**Crystals that contain antimony: minimum optical phonon frequency, formation energy, maximum zone-centre phonon frequency without LO shift and mean nearest-neighbour distance**

Listed: minimum optical phonon frequency, formation energy, maximum zone-centre phonon frequency without LO shift and mean nearest-neighbour distance of 15 crystals that contain antimony. All values were calculated with SevenNet-l3i5 in SevenNet.

```
crystal         structure  min. optical phonon at Γ (cm⁻¹)  formation energy (eV/atom)  max. phonon at Γ, no LO shift (cm⁻¹)  mean nearest-neighbour distance (Å)
CsHfSb             P4/nmm                             29.9                       -0.39                                   167                               3.1932
In8AuSb              C222                             22.2                       -0.07                                   118                               2.9226
In5BiSb4              R3m                             19.2                       -0.08                                   152                               2.8865
CuAg2Sb              Pmm2                             27.0                        0.08                                   138                               2.8529
In5Sb4As              R3m                             21.4                       -0.13                                   190                               2.8159
AlGa2In2Sb5          Imm2                             34.0                       -0.13                                   268                               2.7265
GaAlSb2            Pmn2_1                             47.0                       -0.15                                   277                               2.6789
VFeCu2Sb2            P4mm                             70.6                        0.18                                   244                               2.6521
CuPtSb       half-Heusler                            109.7                       -0.28                                   173                               2.6470
Ga4SbAs2P             R3m                             43.6                       -0.28                                   320                               2.4637
LiSbSeO               R3m                           -199.8                       -0.79                                   304                               2.4631
Mg4Sb2O            I4/mmm                             75.3                       -0.97                                   494                               2.3937
Mn3Ni3SbP2            P-6                            101.9                       -0.41                                   403                               2.3469
Sr4NbSbO8            C2/m                           -124.1                       -2.46                                   605                               2.1926
NbSb2O6              Pbca                           -219.0                       -1.71                                   864                               2.0266
```

Of all entries, the formation energy is highest for VFeCu2Sb2, at 0.18 eV/atom, and lowest for Sr4NbSbO8, at -2.46 eV/atom. A tendency is seen for the maximum zone-centre phonon frequency without LO shift to be lower in crystals whose formation energy is higher.

An exception is AlGa2In2Sb5: its formation energy is higher than that of CsHfSb (-0.13 eV/atom against -0.39 eV/atom), yet its maximum zone-centre phonon frequency without LO shift is higher (268 cm⁻¹ against 167 cm⁻¹). Averaged over the 4 crystals that contain oxygen, the formation energy is -1.48 eV/atom. Over the remaining crystals it is -0.15 eV/atom. Negative entries in the table of phonon frequencies denote imaginary frequencies. Where they occur, the structure is not stable in this form. Calculations of this kind do not show whether all of these crystals can be made. Some of them exist only on paper.